This table collects 14 crystals of four elements. Their transverse speed of sound, median optical transition energy, Poisson's ratio and shear modulus were calculated with VASP at the PBEsol level.

```
crystal     structure  transverse speed of sound (km/s)  median optical transition energy (eV)  Poisson's ratio  shear modulus (GPa)
ScInAg2S4        P2/m                             1.523                                   4.53           0.4020                10.57
CuTeCN         P6_3mc                             1.899                                   4.45           0.3498                14.24
Ga2TeSeS           Cc                             1.960                                   4.69           0.2150                18.15
ScAg2AsS4        P2/m                             2.117                                   2.56           0.3756                23.52
ZnCdC2N4        P-3m1                             2.308                                   6.51           0.3961                24.19
GaInCu2S4       I-42m                             2.578                                   4.15           0.3312                31.17
Li2TaBiO6          R3                             3.301                                   5.47           0.2193                81.86
Y2TaNbO8           P2                             3.303                                   8.13           0.3027                72.55
CuBSeS     I2_12_12_1                             3.350                                   4.83           0.2835                57.16
CuBSeS            P-4                             3.387                                   4.85           0.2805                58.27
Sc2TaNbO8          P2                             3.452                                   6.96           0.3270                70.09
YScC3N6            Cm                             3.869                                   6.00           0.3123                49.44
Sr2TaAlO6      P4/mmm                             4.228                                   8.37           0.2319               118.49
SrCaTi2O6      P4/mmm                             4.953                                   5.57           0.2498               112.23
```

If you sort by median optical transition energy, Sr2TaAlO6 comes out on top with 8.37 eV, while ScAg2AsS4 sits at the bottom with 2.56 eV. There is a general trend in the table for the shear modulus to be higher where the median optical transition energy is higher. An example that goes the other way: the median optical transition energy of ZnCdC2N4 (6.51 eV) is higher than that of CuBSeS (P-4) (4.85 eV), and still ZnCdC2N4 has a lower shear modulus, 24.19 GPa compared with 58.27 GPa.